## Crystals of space group R3m: computed volume per atom and Debye temperature

Using UPET at the PET-OMAD-S level, we obtain the volume per atom and Debye temperature of 11 crystals of space group R3m, listed in the table. Calculations of this kind leave open whether each crystal can actually be made, and some of the crystals exist only on paper.

| crystal | volume per atom (Å³) | elastic Debye temperature (K) |
|---|---|---|
| Si7C3 | 13.421 | 660 |
| YSc2InN4 | 12.258 | 624 |
| AgPtRu3 | 14.305 | 373 |
| Be3CdSe3S | 18.739 | 346 |
| MgAlIn3CdS8 | 21.612 | 293 |
| ZnInPTe | 26.651 | 247 |
| ZnCdSeS | 23.519 | 243 |
| ZnCd3Te3Se | 31.034 | 175 |
| TlBiTeSe | 31.050 | 154 |
| PdPtTe2 | 22.173 | 139 |
| Tl3BiSe3 | 29.292 | 109 |

The Debye temperature spans from 109 K for Tl3BiSe3 to 660 K for Si7C3. Sorting by volume per atom, we find that the Debye temperature mostly falls as the volume per atom rises. A case that does not fit is the comparison of ZnInPTe (volume per atom 26.651 Å³, Debye temperature 247 K) with PdPtTe2 (volume per atom 22.173 Å³, Debye temperature 139 K), where the larger volume per atom is accompanied by a higher Debye temperature.